### Computed minimum direct gaps for a set of crystals that contain germanium

The following table contains calculated values of minimum direct gaps for 12 crystals that contain germanium. The calculations were carried out in GPAW 26.7.0 with GLLB-SC. The structures were not relaxed in these calculations. They had already been relaxed with PBE. Unlike the other values, the mean atomic mass is not a calculated result. It is taken from the formula.

| crystal | structure | minimum direct gap (eV) | mean atomic mass (u) |
|---|---|---|---|
| MgHg3Ge2Se8 | C2 | 1.180 | 100 |
| Si14GeSn | P-42m | 0.638 | 37 |
| Ge2SnTe2Se | Cm | 0.676 | 100 |
| ZrHfGe2O8 | I-4 | 6.669 | 45 |
| TiPtGe | half-Heusler | 2.232 | 105 |
| Ge2TeS | Pm | 0.709 | 76 |
| GeO2 | P3_121 | 6.052 | 35 |
| Ti2GeO6 | C222 | 6.158 | 29 |
| ZnGeO3 | R3c | 2.956 | 37 |
| MgGeN2 | P3m1 | 1.007 | 31 |
| Si5Ge | Imm2 | 1.508 | 36 |
| CsGeI2Br | Pmmm | 2.943 | 108 |

No clear relation between mean atomic mass and minimum direct gap can be seen in this table. The largest minimum direct gap in the table is found for ZrHfGe2O8 (6.669 eV), and the smallest minimum direct gap for Si14GeSn (0.638 eV).

These results do not indicate whether each crystal can be made. Some of the crystals have so far been described only on paper.